**Elastic constant C44 and mean nearest-neighbour distance across a set of crystals that contain cobalt**

We calculated the elastic constant C44 and mean nearest-neighbour distance of 14 crystals that contain cobalt with PET-OMat-S, running the calculations in UPET. The table gathers the results.

| crystal | structure | C44 (GPa) | mean nearest-neighbour distance (Å) |
|---|---|---|---|
| FeCo8Ni3 | P-31m | 79.77 | 2.480 |
| CoNiMoSi3 | R3m | 76.55 | 2.341 |
| CoNi6Pt | R-3m | 10.35 | 2.401 |
| NbCo6Mo | P4/mmm | 151.16 | 2.526 |
| VCo2 | CdI2 type | 32.47 | 2.488 |
| VCoRuSi6 | P3m1 | 102.78 | 2.376 |
| Mn2CoPdSb2 | R3m | 41.34 | 2.539 |
| Al9CdCoMo | P-6m2 | 18.52 | 2.612 |
| TiCo6W | P4/mmm | 172.96 | 2.523 |
| CoCu5 | R-3m | 1.80 | 2.376 |
| Fe2Co3Au3 | P4mm | 65.61 | 2.553 |
| CoNi6Pt | Fm-3m | 128.95 | 2.534 |
| Fe4CoNi3 | P4mm | 76.25 | 2.471 |
| CeYCo6B4 | P6/mmm | 119.18 | 2.227 |

Knowing the mean nearest-neighbour distance of a crystal in this table tells you little about its elastic constant C44. A close match in mean nearest-neighbour distance does not mean a close match in elastic constant C44. With 2.539 Å and 2.534 Å, Mn2CoPdSb2 and CoNi6Pt (Fm-3m) are nearly equal in mean nearest-neighbour distance, yet their elastic constant C44 is 41.34 GPa and 128.95 GPa.